# Calculated work function and mean nearest-neighbour distance for films with (100) faces

Here are 14 films with (100) faces, and for each one we've got the work function and mean nearest-neighbour distance, computed with PBEsol using Quantum ESPRESSO.

| crystal | crystal structure | film | work function (eV) | mean nearest-neighbour distance (Å) |
|---|---|---|---|---|
| RhIr3(100) | I4/mmm | 7.6 Å | 5.575 | 2.63 |
| ZrHfN2(100) | Pmmn | 9.4 Å | 3.851 | 2.17 |
| HfTiN2(100) | C2/m | 9.3 Å | 3.475 | 2.08 |
| CoNiCu(100) | C2/m | 12.2 Å | 5.315 | 2.43 |
| FeNi3(100) | I4/mmm | 7.0 Å | 4.813 | 2.41 |
| CoReB(100) | – | 8 Å, Co at the surface | 5.394 | 2.12 |
| Sc2InN3(100) | C2/m | 9.6 Å | 4.156 | 2.17 |
| Fe3CoRu(100) | – | 11 Å, Ru at the surface | 4.849 | 2.40 |
| HfCo2Si2(100) | I4/mmm | 3.7 Å | 4.770 | 2.30 |
| Cu2Pt(100) | I4/mmm | 5.5 Å | 5.318 | 2.50 |
| SrRuO3(100) | Pnma | 11.0 Å | 4.559 | 2.04 |
| Cs2NbCuSe4(100) | Fddd | 4.3 Å | 3.550 | 2.65 |
| In(100) | I4/mmm | 10.1 Å | 3.874 | 3.20 |
| PtIrSiGe(100) | Pmn2_1 | 7.2 Å | 4.902 | 2.37 |

If you try to line up work function against mean nearest-neighbour distance here, no pattern really shows up. Of all the crystals listed, RhIr3(100) comes out with the largest work function, 5.575 eV, while HfTiN2(100) has the smallest, 3.475 eV. Take the 3 crystals that contain nitrogen: mean work function 3.827 eV. The others: mean work function 4.811 eV.